Lattice parameter a and elastic constant C44 across a set of crystals with the zinc-blende structure

For 14 crystals with the zinc-blende structure, we calculated the lattice parameter a and elastic constant C44 with r2SCAN+rVV10 in VASP, and the results are listed in the table. The mean atomic mass in the table is not a calculated result. It follows directly from the chemical formula.

| crystal | mean atomic mass (u) | a (Å) | C44 (GPa) |
|---|---|---|---|
| InN | 64.4 | 4.99 | 82.7 |
| HfC | 95.3 | 5.01 | 68.5 |
| SnC | 65.4 | 5.04 | 125.8 |
| GaSb | 95.7 | 6.11 | 38.8 |
| GaN | 41.9 | 4.50 | 135.4 |
| CdSe | 95.7 | 6.11 | 21.4 |
| ZrC | 51.6 | 5.08 | 59.5 |
| InAs | 94.9 | 6.09 | 37.6 |
| HgTe | 164.1 | 6.54 | 20.0 |
| SiC | 20.0 | 4.35 | 263.7 |
| InBi | 161.9 | 6.73 | 20.8 |
| InP | 72.9 | 5.88 | 45.8 |
| CdS | 72.2 | 5.86 | 24.4 |
| InSb | 118.3 | 6.53 | 29.7 |

The highest elastic constant C44 in the table belongs to SiC, at 263.7 GPa, and the lowest to HgTe, at 20.0 GPa. Here elastic constant C44 and lattice parameter a tend to go in opposite directions: where the elastic constant C44 is higher, the lattice parameter a is mostly smaller. GaSb and CdS run against this: GaSb has the higher elastic constant C44 (38.8 GPa against 24.4 GPa), yet its lattice parameter a is larger (6.11 Å against 5.86 Å). The mean elastic constant C44 is 129.4 GPa for the 4 crystals that contain carbon and 45.7 GPa for all the others.